Calculations with PBEsol, run in the unnamed plane-wave code, provide the elastic constant C12, elastic constant C11 and net spin moment per atom of the 7 crystals of four elements listed below. Such calculations leave open whether every crystal listed can be made. Some exist only on paper.

| crystal | C12 (GPa) | C11 (GPa) | net moment per atom (μB) |
|---|---|---|---|
| Mn2FeC6N6 (P-31m) | 45.3 | 98.60 | 0.7 |
| Sr2MnPbO6 (P-3m1) | 34.0 | 111.87 | 0.3 |
| La2TiInO6 (R-3) | 155.9 | 264.91 | 0.1 |
| Ba2TiFeO6 (P4/mmm) | 102.2 | 275.62 | 0.3 |
| Ba2RuSnO6 (Fm-3m) | 85.1 | 298.99 | 0.2 |
| Mn2CoIrGe2 (P-6m2) | 212.0 | 305.92 | 1.0 |
| MnCoRuSi (F-43m) | 204.2 | 359.25 | 1.0 |

As a rule, those crystals whose elastic constant C11 is higher also have an elastic constant C12 that is higher. An exception is Ba2RuSnO6 compared with La2TiInO6. Its elastic constant C11 is higher: 298.99 GPa versus 264.91 GPa. Its elastic constant C12 is lower: 85.1 GPa versus 155.9 GPa. Among the crystals in the table, MnCoRuSi has the highest elastic constant C11, at 359.25 GPa, while Mn2FeC6N6 has the lowest, at 98.60 GPa.